### Table of mean nearest-neighbour distance, band gap and density for crystals that contain strontium

This table contains 8 crystals that contain strontium together with their mean nearest-neighbour distance, band gap and density, each calculated with r2SCAN+SOC as implemented in the unnamed plane-wave code.

| crystal | structure | mean nearest-neighbour distance (Å) | band gap (eV) | density (g/cm³) |
|---|---|---|---|---|
| BaSrO2 | P-3m1 | 2.645 | 3.1 | 5.71 |
| SrBi2O6 | P-31m | 2.163 | 1.8 | 6.93 |
| BaNa3Sr2P3 | Amm2 | 3.021 | 1.6 | 3.32 |
| SrTaNO2 | Pmc2_1 | 2.087 | 1.5 | 7.90 |
| Sr3BiN | Pm-3m | 2.827 | 0.4 | 5.66 |
| Sr2SnBiP2 | P4mm | 2.696 | 0.0 | 5.26 |
| Sr2SnSbP2 | P4mm | 2.659 | 0.0 | 4.59 |
| Sr4Sn2BiSbP4 | I4mm | 2.676 | 0.0 | 4.93 |

A higher density is mostly accompanied by a smaller mean nearest-neighbour distance in this table. One deviation concerns Sr3BiN and Sr2SnSbP2: with 5.66 g/cm³ against 4.59 g/cm³, Sr3BiN has the higher density, yet its mean nearest-neighbour distance, 2.827 Å, is larger than the 2.659 Å of Sr2SnSbP2. Of the crystals in the table, BaNa3Sr2P3 has the largest mean nearest-neighbour distance (3.021 Å) and SrTaNO2 the smallest mean nearest-neighbour distance (2.087 Å).